Each of the 10 single layers in the table was calculated with PBE+D3(BJ) in Quantum ESPRESSO, and the columns give the ionisation energy, mean nearest-neighbour distance and energy above the bulk that came out.

\begin{tabular}{lrrr}
\hline
crystal & ionisation energy (eV) & mean nearest-neighbour distance (Å) & energy above the bulk (J/m²) \\
\hline
PbO & 4.73 & 2.246 & 0.39 \\
AlB3P2N2 & 5.32 & 1.615 & 0.38 \\
GaTe & 5.32 & 2.564 & 0.32 \\
InTe & 5.46 & 2.823 & 0.31 \\
GeSnSe4 & 5.71 & 2.610 & 0.38 \\
GaSe & 5.83 & 2.462 & 0.30 \\
SnPbI4 & 5.94 & 3.203 & 0.20 \\
BiSbI6 & 6.20 & 3.046 & 0.21 \\
CuCl2 & 6.49 & 2.286 & 0.22 \\
NaBiCl4 & 7.58 & 2.731 & 0.18 \\
\hline
\end{tabular}

The ionisation energy and the energy above the bulk broadly run against each other here. Where the ionisation energy is higher, the energy above the bulk is mostly lower. An example that breaks the trend is CuCl2, which has a higher ionisation energy than SnPbI4 (6.49 eV and 5.94 eV) but an energy above the bulk that is higher (0.22 J/m² and 0.20 J/m²). Sorted from the highest energy above the bulk to the lowest energy above the bulk, the list starts with PbO at 0.39 J/m² and ends with NaBiCl4 at 0.18 J/m².